## Crystals of two elements: density and volume per atom

Below are density and volume per atom of 12 crystals of two elements. None of the values is measured. They were computed in VASP 6.6.1 with PBE.

\begin{tabular}{lrrr}
\hline
crystal & structure & density (g/cm³) & volume per atom (Å³) \\
\hline
Ca3Cl2 & P-3m1 & 1.7 & 36.88 \\
Ge2N & Cmmm & 4.8 & 18.32 \\
WS2 & P1 & 6.5 & 20.98 \\
Cs4Ti & P6/mmm & 2.1 & 89.78 \\
LiAg & CsCl type & 5.9 & 16.25 \\
TiGe4 & Pm-3m & 4.8 & 23.60 \\
BeCd & P2\_13 & 6.6 & 15.28 \\
YS3 & I4/mmm & 3.8 & 20.18 \\
Sc2Cd & cubic Laves & 4.6 & 24.14 \\
Si3Br & I-4m2 & 2.6 & 25.91 \\
LaBe2 & I4\_1/amd & 4.5 & 19.37 \\
Cd2Se3 & P3m1 & 4.7 & 32.66 \\
\hline
\end{tabular}

Sorting by density roughly reverses the order by volume per atom. The crystals with a higher density mostly show a smaller volume per atom. TiGe4 and LaBe2 form an exception. TiGe4 has a higher density (4.8 g/cm³ against 4.5 g/cm³). Its volume per atom is larger all the same (23.60 Å³ against 19.37 Å³). TiGe4 is denser than LaBe2. This holds despite its larger volume per atom. The mean atomic mass of TiGe4 is 67.68 u. For LaBe2 it is 52.31 u. Since density is mean atomic mass divided by volume per atom, this explains the result. One more case is Cd2Se3 against YS3. For density, Cd2Se3 has 4.7 g/cm³ and YS3 has 3.8 g/cm³. For volume per atom, Cd2Se3 has 32.66 Å³ and YS3 has 20.18 Å³. Cd2Se3 thus combines the higher density with the larger volume per atom. Cd2Se3 has the larger volume per atom. It is still the denser of the two. Its atoms are heavier on average: 92.35 u against 46.27 u for YS3. Density is mean atomic mass over volume per atom. The heavier atoms therefore account for the difference.